We run PBEsol calculations in Quantum ESPRESSO 7.5 on 8 crystals that contain fluorine and collect their density, volume per atom and band gap in the table below. The formula alone fixes the mean atomic mass, so that column needs no calculation.

```json
[
  {"crystal": "Cs2HgBiF6", "structure": "Fm-3m", "mean atomic mass (u)": 78.94, "density (g/cm³)": 6.0, "volume per atom (Å³)": 21.88, "band gap (eV)": 0.000},
  {"crystal": "Na2LiF4", "structure": "spinel", "mean atomic mass (u)": 18.42, "density (g/cm³)": 2.3, "volume per atom (Å³)": 13.05, "band gap (eV)": 0.000},
  {"crystal": "AlGaAg6F12", "structure": "R-3m", "mean atomic mass (u)": 48.60, "density (g/cm³)": 5.8, "volume per atom (Å³)": 13.80, "band gap (eV)": 0.598},
  {"crystal": "YBi2O4F", "structure": "P4/mmm", "mean atomic mass (u)": 73.73, "density (g/cm³)": 8.0, "volume per atom (Å³)": 15.25, "band gap (eV)": 1.115},
  {"crystal": "Cs2CdPbF6", "structure": "R-3m", "mean atomic mass (u)": 69.94, "density (g/cm³)": 5.8, "volume per atom (Å³)": 19.88, "band gap (eV)": 3.161},
  {"crystal": "Na3GaF6", "structure": "Fm-3m", "mean atomic mass (u)": 25.27, "density (g/cm³)": 3.1, "volume per atom (Å³)": 13.32, "band gap (eV)": 5.444},
  {"crystal": "Na4ClF3", "structure": "Pm-3m", "mean atomic mass (u)": 23.05, "density (g/cm³)": 2.5, "volume per atom (Å³)": 15.54, "band gap (eV)": 5.467},
  {"crystal": "Na2Li3F5", "structure": "I4/mmm", "mean atomic mass (u)": 16.18, "density (g/cm³)": 2.7, "volume per atom (Å³)": 10.13, "band gap (eV)": 6.879}
]
```

The volume per atom runs from 10.13 Å³ for Na2Li3F5 up to 21.88 Å³ for Cs2HgBiF6. The table shows a clear tendency. Crystals whose volume per atom is larger mostly have a mean atomic mass that is higher too. Na4ClF3 breaks this: its volume per atom is 15.54 Å³ against 13.80 Å³ for AlGaAg6F12, so it has the larger volume per atom, yet its mean atomic mass of 23.05 u is lower than the 48.60 u of AlGaAg6F12. The 4 crystals that contain sodium have a mean volume per atom of 13.01 Å³, and the others have one of 17.70 Å³. YBi2O4F and Na4ClF3 have almost the same volume per atom, 15.25 Å³ and 15.54 Å³, but their mean atomic mass differs clearly: 73.73 u against 23.05 u.

The band gaps we calculate with PBEsol are usually smaller than the measured ones.